Minimum direct gaps for crystals that contain gallium: calculated values

We computed minimum direct gaps with r2SCAN in GPAW for 11 crystals that contain gallium, and the table gives the results. The geometries come from an earlier relaxation with PBE. The formula alone gives the mean atomic mass, so that column does not depend on the calculations.

```
crystal	structure	minimum direct gap (eV)	mean atomic mass (u)
Ga2PCl	Pmn2_1	0.71	51
ScAl2GaO6	R3	4.88	26
AlGa7As8	Cm	0.76	70
AlGa3Sb3P	Cm	0.29	79
AlGaIn2S6	P-6m2	0.59	52
Al5GaN6	Cm	4.25	24
AlGa5N6	P31m	2.66	38
AlGaSbP	Pmm2	0.68	62
GaInO3	Pnma	2.08	47
ScGa3Cu4O8	P-3m1	1.76	40
Ga5AsP4	Imm2	1.77	55
```

On the whole, a crystal with a larger minimum direct gap usually has a lower mean atomic mass. The tendency does not hold for AlGa7As8 and AlGaIn2S6. The minimum direct gap is 0.76 eV for AlGa7As8 and 0.59 eV for AlGaIn2S6, while the mean atomic mass is 70 u and 52 u respectively, so the mean atomic mass of AlGa7As8 is higher. These calculations say nothing about whether every crystal here can actually be made. Some are known only on paper.